Calculated values of the formation energy, lattice parameter a and maximum zone-centre phonon frequency without LO shift for 9 crystals of space group Pmmm that contain platinum are collected in the table. The calculations used SevenNet-0 in SevenNet 0.13.0. Unlike the other columns, the mean atomic mass is not calculated but taken from the formula.

| crystal | mean atomic mass (u) | formation energy (eV/atom) | a (Å) | max. phonon at Γ, no LO shift (cm⁻¹) |
|---|---|---|---|---|
| MnNi5PdPt | 81.2 | -0.025 | 3.678 | 259.6 |
| Fe2NiPt | 91.4 | -0.067 | 2.642 | 255.6 |
| MnFeNi5Pt | 74.9 | -0.071 | 3.606 | 265.5 |
| Mn2PdPt | 102.8 | -0.278 | 2.974 | 216.2 |
| MnFePd5Pt | 104.7 | -0.163 | 3.983 | 193.6 |
| NiPt3S4 | 96.5 | -0.407 | 3.426 | 411.9 |
| NiCu7Ag2Pt2 | 92.5 | -0.012 | 3.691 | 236.5 |
| FeCoPt2 | 126.2 | -0.108 | 2.714 | 173.9 |
| NiPtIrRu | 136.8 | 0.064 | 3.757 | 193.3 |

For the maximum zone-centre phonon frequency without LO shift, the extremes are NiPt3S4 at 411.9 cm⁻¹ and FeCoPt2 at 173.9 cm⁻¹. A higher mean atomic mass mostly goes with a lower maximum zone-centre phonon frequency without LO shift in this table. The tendency does not hold for NiPt3S4 and MnNi5PdPt: NiPt3S4 has the higher mean atomic mass, 96.5 u against 81.2 u, but a higher maximum zone-centre phonon frequency without LO shift, 411.9 cm⁻¹ against 259.6 cm⁻¹. Splitting the table, the 6 crystals that contain nickel give a mean maximum zone-centre phonon frequency without LO shift of 270.4 cm⁻¹ and the remaining ones 194.6 cm⁻¹.